Mean nearest-neighbour distance, density, band gap and formation energy of crystals that contain gallium

Calculations with LDA in the unnamed plane-wave code give the mean nearest-neighbour distance, density, band gap and formation energy of the 13 crystals that contain gallium listed in the table below.

| crystal | mean nearest-neighbour distance (Å) | density (g/cm³) | band gap (eV) | formation energy (eV/atom) |
|---|---|---|---|---|
| AlGa3SbP3 (Pmm2) | 2.387 | 4.34 | 0.674 | -0.31 |
| GaAgSeO (R3m) | 2.344 | 7.66 | 0.000 | -0.57 |
| Lu3GaInN5 (R3m) | 2.270 | 10.88 | 1.008 | -1.30 |
| GaAlP2 (Cm) | 2.339 | 3.32 | 1.506 | -0.50 |
| GaN (P4_2/mnm) | 1.899 | 6.01 | 2.112 | -0.71 |
| GaAlSb2 (Cm) | 2.624 | 5.04 | 0.399 | -0.13 |
| GaNiAs (half-Heusler) | 2.429 | 7.65 | 0.000 | -0.32 |
| ScAl2GaO6 (R3) | 1.882 | 4.73 | 4.714 | -3.20 |
| LiGaO2 (P6_3/mmc) | 1.801 | 4.32 | 2.909 | -2.08 |
| YScAl3GaN6 (C2) | 2.039 | 5.22 | 1.638 | -1.44 |
| GaAuO2 (P4/mmm) | 2.044 | 9.92 | 0.000 | -0.56 |
| AlGa2InSb3As (Cm) | 2.556 | 5.41 | 0.000 | -0.15 |
| Ga2IN (P-6m2) | 2.371 | 5.65 | 0.000 | -0.15 |

The mean nearest-neighbour distance tends to run against the band gap. Crystals whose band gap is larger mostly show a smaller mean nearest-neighbour distance, though not in every case. Exceptions exist, and AlGa3SbP3 and GaAuO2 provide one. Although AlGa3SbP3 has the larger band gap of the two, 0.674 eV against 0.000 eV, its mean nearest-neighbour distance of 2.387 Å is larger than that of GaAuO2, 2.044 Å.